**Calculated minimum direct gaps of crystals that contain zinc**

This table brings together 16 crystals that contain zinc and reports their minimum direct gaps, which we compute with PBE+D3 in VASP. A prior relaxation with PBEsol supplies the crystal structures for these calculations. We derive the mean atomic mass from the formula rather than from the calculations.

```
crystal    structure  mean atomic mass (u)  minimum direct gap (eV)
Zn3CdO4         P3m1                 46.57                     0.19
Zn3CdO4           Pm                 46.57                     0.36
MgZnHgTe3       P3m1                112.18                     0.42
MgZn2CdO4       Amm2                 41.43                     0.76
Zn2CdHgS4         Cm                 71.50                     0.94
Zn3CdSe4          Pm                 78.05                     1.06
Zn3CdTe4          Pm                102.37                     1.08
MgZn3O4         P3m1                 35.56                     1.21
ZnIn4CdO8      F-43m                 54.65                     1.25
MgZn3O4         Amm2                 35.56                     1.33
Zn5CdS6         P3m1                 52.64                     1.75
MgZnO2          P3m1                 30.42                     1.80
Zn2NCl        Pna2_1                 45.05                     2.17
ZnSiN2          R-3m                 30.37                     2.86
MgZnO2          R-3m                 30.42                     2.96
MgZnO2          Amm2                 30.42                     3.04
```

At the top of the range in minimum direct gap stands MgZnO2 (Amm2) with 3.04 eV. At the bottom stands Zn3CdO4 (P3m1) with 0.19 eV. The table shows a tendency for the minimum direct gap to decrease as the mean atomic mass increases. One exception involves Zn3CdTe4 and Zn3CdO4 (P3m1). Although Zn3CdTe4 has the higher mean atomic mass, with 102.37 u against 46.57 u, its minimum direct gap of 1.08 eV is larger than that of Zn3CdO4 (P3m1), 0.19 eV. Averaged over the 8 crystals that contain cadmium, the minimum direct gap comes to 0.92 eV, compared with 1.97 eV for the rest.